Using PBE+D4 in CP2K, the volume per atom, maximum zone-centre phonon frequency without LO shift and minimum optical phonon frequency were calculated for 10 crystals of space group R3m, and the results are tabulated below.

```
crystal   volume per atom (Å³)  max. phonon at Γ, no LO shift (cm⁻¹)  min. optical phonon at Γ (cm⁻¹)
In2TeC                    24.9                                   484                               52
AlTlP2                    23.6                                   419                               61
AlGaSbP                   24.2                                   382                               60
GaTlP2                    23.8                                   350                               46
InS                       26.1                                   291                               47
TlAuP2                    24.0                                   289                               28
Hg2PBr                    30.1                                   288                               16
GaInTe2                   32.4                                   248                               36
As2Te2Se                  25.3                                   211                               40
InTe                      35.5                                   205                               31
```

Values of volume per atom range from 23.6 Å³ for AlTlP2 to 35.5 Å³ for InTe. As a tendency, a higher maximum zone-centre phonon frequency without LO shift goes with a smaller volume per atom. For In2TeC and GaTlP2 the order is different: In2TeC has the higher maximum zone-centre phonon frequency without LO shift (484 cm⁻¹ versus 350 cm⁻¹), while its volume per atom (24.9 Å³) is larger than that of GaTlP2 (23.8 Å³). The maximum zone-centre phonon frequency without LO shift is almost equal for TlAuP2 and Hg2PBr, at 289 cm⁻¹ and 288 cm⁻¹, yet their volume per atom differs clearly, 24.0 Å³ against 30.1 Å³.